Data: effective hole mass, density and formation energy of 8 crystals of space group Amm2, each value calculated in SIESTA 5.4.2 with AM05.

| crystal | hole mass (mₑ) | density (g/cm³) | formation energy (eV/atom) |
|---|---|---|---|
| NbPb2BiO6 | 0.6 | 7.8 | -1.64 |
| ZnCd3Te3Se | 0.2 | 5.8 | -0.34 |
| ZnCd3Te2Se2 | 0.2 | 5.7 | -0.39 |
| ZnCd3TeSe3 | 0.2 | 5.7 | -0.47 |
| KLaZr2O6 | 1.4 | 5.4 | -3.26 |
| CaTiO3 | 1.3 | 3.9 | -3.31 |
| Mg4GaInAg2S8 | 1.0 | 3.4 | -0.90 |
| Al4AsP3 | 0.3 | 2.7 | -0.50 |

The formation energy tends to fall as the effective hole mass rises. KLaZr2O6 and CaTiO3 run against this tendency. KLaZr2O6 has the larger effective hole mass, 1.4 mₑ against 1.3 mₑ, but its formation energy, -3.26 eV/atom, is higher than the -3.31 eV/atom of CaTiO3. Of the crystals in the table, 3 contain oxygen. Their mean effective hole mass is 1.1 mₑ, against 0.4 mₑ for the remaining ones.